## The density, volume per atom and band gap of crystals of space group P-4m2 that contain phosphorus

Using optB88-vdW in CP2K 2026.2, we calculated the density, volume per atom and band gap of 9 crystals of space group P-4m2 that contain phosphorus, and the results are collected in the table below. The mean atomic mass in the table is not a calculated result, but follows directly from each formula.

| crystal | mean atomic mass (u) | density (g/cm³) | volume per atom (Å³) | band gap (eV) |
|---|---|---|---|---|
| In2AsP | 84 | 4.921 | 28.3 | 0.0 |
| GaAlP2 | 40 | 3.149 | 20.9 | 1.6 |
| B2AsP | 32 | 4.132 | 12.8 | 1.2 |
| AlBP2 | 25 | 2.573 | 16.1 | 1.0 |
| ZnSnP2 | 62 | 4.331 | 23.6 | 0.4 |
| GaBP2 | 36 | 3.683 | 16.1 | 0.5 |
| AlInP2 | 51 | 3.590 | 23.6 | 1.5 |
| Li2Zn2AsP | 42 | 4.088 | 17.0 | 0.8 |
| Ga2PN | 46 | 4.747 | 16.1 | 0.0 |

The volume per atom spans the range from 12.8 Å³ for B2AsP to 28.3 Å³ for In2AsP. As a loose trend, the volume per atom is larger in those crystals whose mean atomic mass is higher. The trend is not without exceptions. The mean atomic mass of Ga2PN is higher than that of GaAlP2, 46 u compared with 40 u, but the volume per atom of Ga2PN is smaller: 16.1 Å³ against 20.9 Å³. If the table is split in two, the 3 crystals that contain boron average 15.0 Å³ in volume per atom, while the remaining ones average 21.6 Å³.